Crystals with the zinc-blende structure: formation energy, lattice parameter a and density

For 8 crystals with the zinc-blende structure, the formation energy, lattice parameter a and density were calculated with PET-OMAD-S using UPET 0.3.1. The results are given below. The mean atomic mass is derived from the formula of each crystal and is not a calculated quantity.

| crystal | formation energy (eV/atom) | mean atomic mass (u) | a (Å) | density (g/cm³) |
|---|---|---|---|---|
| InP | −0.20 | 72.9 | 5.88 | 4.76 |
| BeS | −1.11 | 20.5 | 4.84 | 2.41 |
| AsTe | 0.55 | 101.3 | 6.55 | 4.80 |
| BeTe | −0.35 | 68.3 | 5.61 | 5.13 |
| PbS | −0.31 | 119.6 | 6.53 | 5.71 |
| BeSe | −0.81 | 44.0 | 5.13 | 4.33 |
| GaSi | 0.32 | 48.9 | 5.58 | 3.75 |
| TaC | −0.07 | 96.5 | 4.79 | 11.65 |

Crystals with a higher mean atomic mass tend to have a higher density. InP and BeTe run against this tendency: InP has the higher mean atomic mass (72.9 u against 68.3 u), yet its density is lower (4.76 g/cm³ against 5.13 g/cm³). For InP the mean atomic mass is the higher, yet the density is the lower. This is explained by the volume per atom: 25.4 Å³ for InP, compared with 22.1 Å³ for BeTe. The density ranges from 2.41 g/cm³ for BeS to 11.65 g/cm³ for TaC. In the series BeS 2.41 g/cm³, BeSe 4.33 g/cm³, BeTe 5.13 g/cm³, one element is replaced by the next one down its group, and the density rises at each step.